Crystals that contain tantalum, formation energies

We calculated formation energies for 15 crystals that contain tantalum with rVV10, running VASP 6.6.1. The values follow. The mean atomic masses are fixed by the formulas and were not calculated.

<table>
<tr><th>crystal</th><th>mean atomic mass (u)</th><th>formation energy (eV/atom)</th></tr>
<tr><td>TaSn2S6 (P-3m1)</td><td>68</td><td>-0.662</td></tr>
<tr><td>Ba2TaBiO6 (Pmm2)</td><td>76</td><td>-2.637</td></tr>
<tr><td>TaSnSe2S2 (P-3m1)</td><td>87</td><td>-0.588</td></tr>
<tr><td>TaBr3O (C2/m)</td><td>87</td><td>-1.748</td></tr>
<tr><td>TaPtSe2S2 (C2/m)</td><td>100</td><td>-0.543</td></tr>
<tr><td>Ta2W2Se5S3 (P3m1)</td><td>102</td><td>-0.720</td></tr>
<tr><td>Ta3WSe6S2 (P3m1)</td><td>105</td><td>-0.740</td></tr>
<tr><td>Ta2W2TeSe4S3 (P3m1)</td><td>106</td><td>-0.637</td></tr>
<tr><td>Ta2W2Te3Se2S3 (P3m1)</td><td>114</td><td>-0.491</td></tr>
<tr><td>Hf3TaTeSe7 (P3m1)</td><td>116</td><td>-1.047</td></tr>
<tr><td>Ta2W2Te4SeS3 (P3m1)</td><td>118</td><td>-0.415</td></tr>
<tr><td>Ta2W2Te5S3 (P3m1)</td><td>122</td><td>-0.354</td></tr>
<tr><td>Ta3WTe4Se4 (P3m1)</td><td>129</td><td>-0.362</td></tr>
<tr><td>Ta3WTe6Se2 (P3m1)</td><td>138</td><td>-0.254</td></tr>
<tr><td>TaW7 (P-4m2)</td><td>183</td><td>0.067</td></tr>
</table>

Where the mean atomic mass is higher, the formation energy is mostly higher too. The tendency fails for Hf3TaTeSe7 and TaSnSe2S2: mean atomic mass 116 u against 87 u, formation energy -1.047 eV/atom against -0.588 eV/atom. The crystal with the higher mean atomic mass, Hf3TaTeSe7, has the lower formation energy. Formation energy values of -1.748 eV/atom for TaBr3O and -0.662 eV/atom for TaSn2S6 give another exception: the formation energy of TaBr3O is lower, although its mean atomic mass is higher (87 u against 68 u).